The table below lists the elastic constant C44 and minimum optical phonon frequency of 9 crystals of three elements, as calculated with PET-OMAD-S in UPET. The mean atomic mass is included for reference. It is fixed by the formula and does not come from the calculations.

| crystal | structure | C44 (GPa) | mean atomic mass (u) | min. optical phonon at Γ (cm⁻¹) |
|---|---|---|---|---|
| TaCuW2 | F-43m | 114.7 | 153 | 111.37 |
| InSbTe2 | R-3m | 33.9 | 123 | 63.72 |
| BaLiBi | P6_3/mmc | 23.1 | 118 | 54.68 |
| Ta5NbC3 | P31m | 84.8 | 115 | 122.77 |
| AlGa3Sb4 | R3m | 23.7 | 90 | 36.11 |
| LiGa2Pt | Heusler | 65.7 | 85 | 137.70 |
| Zr3HfN4 | Pm-3m | 102.8 | 64 | 159.03 |
| Ga5InP6 | P3m1 | 33.8 | 54 | 39.38 |
| NbVN2 | P-6m2 | 199.9 | 43 | 243.18 |

Crystals with a higher elastic constant C44 are generally found to have a higher minimum optical phonon frequency as well, although the trend is not followed in every case. An exception to this is found in TaCuW2 and LiGa2Pt. The elastic constant C44 of TaCuW2 is higher (114.7 GPa against 65.7 GPa), yet its minimum optical phonon frequency is lower, at 111.37 cm⁻¹ compared with 137.70 cm⁻¹. If the crystals that contain gallium are taken separately, 3 in number, their mean elastic constant C44 is found to be 41.1 GPa, compared with 93.2 GPa for the remainder. The elastic constant C44 ranges from 23.1 GPa for BaLiBi to 199.9 GPa for NbVN2.